# Point defects in crystals that contain aluminium: change in volume per atom, distance to the site's neighbours, density of states near the Fermi level and substitution energy

Below are 6 point defects in crystals that contain aluminium with their change in volume per atom, distance to the site's neighbours, density of states near the Fermi level and substitution energy, all calculated with HSE06 using the unnamed code.

\begin{tabular}{lrrrrrr}
\hline
crystal & crystal structure & defect & change in volume (\%) & mean distance to neighbours (Å) & DOS within 0.4 eV of the Fermi level (states/eV per atom) & substitution energy (eV) \\
\hline
Al & I4/mmm & Pb-doped, cell of 36 atoms & 3.0 & 2.9900 & 0.348 & 1.528 \\
TaNb3Al12 & P2/m & Ge-doped, cell of 32 atoms & 0.0 & 2.8215 & 0.148 & 0.706 \\
AlRu & CsCl type & Cd-doped, cell of 32 atoms & 1.6 & 2.7386 & 0.461 & 0.430 \\
AlNi & CsCl type & Mg-doped, cell of 32 atoms & 2.6 & 2.6275 & 0.299 & 2.124 \\
Zr2Al4C5 & R-3m & B-doped, cell of 33 atoms & 1.4 & 2.0785 & 0.165 & 2.651 \\
AlB2 & P6/mmm & Ga-doped, cell of 72 atoms & 2.5 & 1.9676 & 0.111 & 3.623 \\
\hline
\end{tabular}

Where the substitution energy is higher, the density of states near the Fermi level tends to be lower. The tendency does not hold for Mg-doped AlNi against Ge-doped TaNb3Al12. With a substitution energy of 2.124 eV against 0.706 eV, Mg-doped AlNi still has a density of states near the Fermi level of 0.299 states/eV per atom, which is higher than the 0.148 states/eV per atom of Ge-doped TaNb3Al12. The density of states near the Fermi level ranges from 0.111 states/eV per atom for Ga-doped AlB2 to 0.461 states/eV per atom for Cd-doped AlRu.

The defects are neutral, and their energies are for atoms exchanged with the pure elements.